Summary of maximum shift of a host atom and outward shift of the neighbours in carbon vacancies

For 8 carbon vacancies, we calculated the maximum shift of a host atom and outward shift of the neighbours with GFN1-xTB, using tblite, and collect the results here.

| crystal | crystal structure | defect | max. shift of a host atom (Å) | mean outward shift of neighbours (Å) |
|---|---|---|---|---|
| Si2GeC | P-4m2 | C vacancy, cell of 31 atoms | 0.2 | -0.01 |
| Ti2CN | R-3m | C vacancy, cell of 27 atoms | 0.0 | -0.01 |
| VC | rock salt | C vacancy, cell of 31 atoms | 0.1 | -0.06 |
| TaSi4C5 | P3m1 | C vacancy (site 1 of 5), cell of 39 atoms | 0.3 | -0.06 |
| GeC | – | C vacancy, sheet, cell of 31 atoms | 0.8 | -0.13 |
| SiC | P6_3mc | C vacancy (site 2 of 2), −0.75% biaxial strain in the (0001) plane, cell of 31 atoms | 0.2 | -0.14 |
| Ge3C | R3m | C vacancy, cell of 27 atoms | 1.6 | -0.20 |
| Si4Ge3C | P-43m | C vacancy, cell of 31 atoms | 1.8 | -0.26 |

On the whole, entries whose maximum shift of a host atom is larger show a smaller outward shift of the neighbours. Despite a maximum shift of a host atom of 0.2 Å, larger than the 0.1 Å of the C vacancy in VC, the C vacancy in Si2GeC has an outward shift of the neighbours of -0.01 Å, which is larger than the -0.06 Å of the C vacancy in VC. The largest maximum shift of a host atom in the table belongs to the C vacancy in Si4Ge3C (1.8 Å), the smallest to the C vacancy in Ti2CN (0.0 Å).